## Crystals that contain ruthenium: density of states near the Fermi level, Fermi velocity, mean nearest-neighbour distance and density

The table holds calculated density of states near the Fermi level, Fermi velocity, mean nearest-neighbour distance and density for 8 crystals that contain ruthenium. All runs used WC in ABINIT.

<table>
<tr><th>crystal</th><th>structure</th><th>DOS within 0.2 eV of the Fermi level (states/eV per atom)</th><th>mean Fermi velocity (×10⁵ m/s)</th><th>mean nearest-neighbour distance (Å)</th><th>density (g/cm³)</th></tr>
<tr><td>HfRu</td><td>CsCl type</td><td>0.2</td><td>6.5</td><td>2.7836</td><td>14.0</td></tr>
<tr><td>TiRu</td><td>CsCl type</td><td>0.3</td><td>6.6</td><td>2.6427</td><td>8.7</td></tr>
<tr><td>NbRu</td><td>CsCl type</td><td>1.5</td><td>3.2</td><td>2.7244</td><td>10.3</td></tr>
<tr><td>IrRu</td><td>R-3m</td><td>0.9</td><td>7.0</td><td>2.6932</td><td>17.6</td></tr>
<tr><td>Ga2RhRu</td><td>Heusler</td><td>0.3</td><td>7.7</td><td>2.5944</td><td>10.6</td></tr>
<tr><td>LiGa2Ru</td><td>Heusler</td><td>0.4</td><td>7.2</td><td>2.5976</td><td>7.6</td></tr>
<tr><td>ZrRu</td><td>CsCl type</td><td>0.3</td><td>6.2</td><td>2.8046</td><td>9.4</td></tr>
<tr><td>TaRu</td><td>CsCl type</td><td>1.5</td><td>3.1</td><td>2.7258</td><td>15.0</td></tr>
</table>

On the whole, a higher Fermi velocity mostly comes with a smaller mean nearest-neighbour distance here. HfRu and NbRu do not fit the tendency. With 6.5 ×10⁵ m/s against 3.2 ×10⁵ m/s, HfRu has the higher Fermi velocity, while its mean nearest-neighbour distance of 2.7836 Å is larger than the 2.7244 Å of NbRu. I find the highest Fermi velocity for Ga2RhRu (7.7 ×10⁵ m/s) and the lowest for TaRu (3.1 ×10⁵ m/s).